The table lists the mean nearest-neighbour distance, formation energy and density of 8 crystals of space group P2/m, calculated with PBEsol in CP2K 2026.2. Mean atomic masses are given for reference and were obtained from the formulae, not from the calculations.

| crystal | mean nearest-neighbour distance (Å) | formation energy (eV/atom) | mean atomic mass (u) | density (g/cm³) |
|---|---|---|---|---|
| Ti7MoN8 | 2.097 | -1.8142 | 33.94 | 5.98 |
| HfTi7N8 | 2.107 | -2.0052 | 39.10 | 6.74 |
| ZrHf2WN4 | 2.208 | -1.5686 | 86.01 | 12.91 |
| AuBiS4 | 2.373 | -0.1493 | 89.03 | 6.48 |
| Ru5Si3Ge2 | 2.535 | -0.4899 | 73.49 | 9.35 |
| AuBiSe4 | 2.579 | -0.1362 | 120.31 | 7.86 |
| Pb4TeSeSO | 2.810 | -0.5394 | 135.43 | 8.19 |
| AuBiTe4 | 2.887 | -0.0773 | 152.72 | 8.28 |

Of the crystals listed, AuBiTe4 has the largest mean nearest-neighbour distance, at 2.887 Å, and Ti7MoN8 the smallest, at 2.097 Å. A general tendency is seen: as the mean nearest-neighbour distance becomes larger, the mean atomic mass mostly becomes higher too.

One departure from this is found for Ru5Si3Ge2 compared with ZrHf2WN4. The mean nearest-neighbour distance is larger for Ru5Si3Ge2 (2.535 Å against 2.208 Å), but the mean atomic mass is lower (73.49 u against 86.01 u). With one element moved down its group and the rest kept, the mean nearest-neighbour distance grows step by step (AuBiS4 2.373 Å, AuBiSe4 2.579 Å, AuBiTe4 2.887 Å).